For 10 crystals that contain phosphorus we calculated the minimum direct gap and effective hole mass with WC in Elk 10.4.9, and the table collects those values. One thing to keep in mind: the structures were relaxed beforehand with a different method, PBEsol. Unlike the other values, the mean atomic mass doesn't come from a calculation. The formula fixes it.

| crystal | structure | minimum direct gap (eV) | hole mass (mₑ) | mean atomic mass (u) |
|---|---|---|---|---|
| Al3AsP2 | P3m1 | 2.360 | 0.31 | 36 |
| Li3P | P6_3/mmc | 2.071 | 0.65 | 13 |
| Al2AsP | P3m1 | 1.871 | 0.33 | 40 |
| LiZnP | half-Heusler | 1.595 | 0.22 | 34 |
| AlGa2AsP2 | P3m1 | 1.379 | 0.22 | 51 |
| GaP | R-3m | 1.129 | 0.22 | 50 |
| AlInAsP | Pmm2 | 0.997 | 0.17 | 62 |
| KZnP | P-6m2 | 0.927 | 0.24 | 45 |
| InBSbP | R3m | 0.623 | 0.15 | 70 |
| InP | zinc blende | 0.519 | 0.10 | 73 |

Among these crystals, Li3P has the largest effective hole mass, 0.65 mₑ, while InP has the smallest, 0.10 mₑ. Now compare effective hole mass with mean atomic mass: crystals with a larger effective hole mass mostly have a lower mean atomic mass.

If you compare Al2AsP with LiZnP, it goes against the trend. Al2AsP has the larger effective hole mass (0.33 mₑ against 0.22 mₑ), and still its mean atomic mass (40 u) is higher than that of LiZnP (34 u). Averaged over the 3 crystals that contain indium, the effective hole mass is 0.14 mₑ, while the others come to 0.31 mₑ.